**Calculated mean nearest-neighbour distance and surface energy of films that contain scandium**

Below are the mean nearest-neighbour distance and surface energy of 7 films that contain scandium. All values were calculated with PET-OMAD-S in UPET.

```
crystal        crystal structure    film  mean nearest-neighbour distance (Å)  surface energy (J/m²)
ScGaInN3(100)             P2_1/m  11.1 Å                               2.0910                   2.56
ScSn3(0001)             P6_3/mmc  11.3 Å                               3.0874                   0.39
ScNbSi2(010)              Pmc2_1   5.2 Å                               2.5136                   1.92
ScAuGe(100)               P4/nmm   7.1 Å                               2.6779                   0.91
ScTaO4(001)                 P2/c   7.7 Å                               1.9232                   1.51
ScTaC2(11-20)               R-3m   9.5 Å                               2.1223                   3.30
ScGaN2(001)                Fd-3m   8.7 Å                               2.1309                   1.03
```

The surface energy ranged from 0.39 J/m² for ScSn3(0001) to 3.30 J/m² for ScTaC2(11-20). Crystals with a higher surface energy mostly had a smaller mean nearest-neighbour distance. A counterexample was ScTaC2(11-20) compared with ScTaO4(001). Its surface energy of 3.30 J/m² exceeded the 1.51 J/m² of ScTaO4(001), but its mean nearest-neighbour distance of 2.1223 Å was larger than the 1.9232 Å of ScTaO4(001).